The table below lists 7 single layers with their net spin moment per atom and work function. All values were calculated with LDA in SIESTA. All calculations start from structures relaxed beforehand with PBE.

| crystal | net moment per atom (μB) | work function (eV) |
|---|---|---|
| HfVS4 | 0.17 | 5.938 |
| ZrVS4 | 0.16 | 5.917 |
| Hf2VSe6 | 0.13 | 5.803 |
| ZrHfVSe6 | 0.13 | 5.790 |
| Zr2VSe6 | 0.13 | 5.782 |
| VSnS4 | 0.11 | 6.072 |
| TiVS4 | 0.06 | 5.792 |

If you sort the crystals by work function, the net spin moment per atom does not rise or fall in any clear pattern. Of all crystals here, TiVS4 comes out with the smallest net spin moment per atom, 0.06 μB. At the other end is HfVS4, with 0.17 μB. Although Hf2VSe6 and TiVS4 are close in work function, at 5.803 eV and 5.792 eV, their net spin moment per atom is quite different (0.13 μB and 0.06 μB).